### Crystals that contain nickel compared by mean nearest-neighbour distance and maximum atomic spin moment

We calculated the mean nearest-neighbour distance and maximum atomic spin moment of 16 crystals that contain nickel with PBE in the unnamed code, and the results are listed below. The mean atomic mass is not a result of the calculations. It follows directly from the formula.

| crystal | structure | mean atomic mass (u) | mean nearest-neighbour distance (Å) | max. spin moment of an atom (μB) |
|---|---|---|---|---|
| Fe2Ni2Mo | C2/m | 65 | 2.444 | 2.315 |
| Ni12Pd2Pt | C2/m | 74 | 2.493 | 0.750 |
| Cs2CoNiCl6 | P-3m1 | 60 | 2.681 | 2.499 |
| Rb2NiO2 | I4/mmm | 52 | 2.181 | 1.180 |
| PrNi2Si2 | I4/mmm | 63 | 2.490 | 1.924 |
| Zr2CoNi2RuSi4 | C222 | 57 | 2.399 | 0.498 |
| NiPt3 | Cu3Au type | 161 | 2.742 | 0.870 |
| Zn2NiO3 | P-3m1 | 40 | 2.140 | 1.532 |
| Fe3Ni2Pt | C2/m | 80 | 2.564 | 2.716 |
| ZnNiIN | R3m | 66 | 2.284 | 1.135 |
| CoNi2Cu3Rh2 | Fmm2 | 72 | 2.552 | 1.739 |
| Ba4FeNiO8 | Pc | 57 | 2.040 | 2.446 |
| Co5NiRu | Cm | 65 | 2.488 | 1.800 |
| Fe2CoNi2 | Cm | 58 | 2.484 | 2.664 |
| Co2NiRhP2 | P-62m | 57 | 2.274 | 0.453 |
| Fe2NiSn | Ama2 | 72 | 2.492 | 2.488 |

- If you sort the crystals by mean nearest-neighbour distance, the mean atomic mass generally climbs along with it, if not at every single step.
- Not all crystals follow this pattern. The mean nearest-neighbour distance is larger for Cs2CoNiCl6 (2.681 Å) than for ZnNiIN (2.284 Å), whereas the mean atomic mass of Cs2CoNiCl6 (60 u) is lower than that of ZnNiIN (66 u).
- Comparing Rb2NiO2 with Ba4FeNiO8 gives a further exception. Although Rb2NiO2 has the larger mean nearest-neighbour distance of the two (2.181 Å versus 2.040 Å), its mean atomic mass is lower: 52 u for Rb2NiO2 and 57 u for Ba4FeNiO8.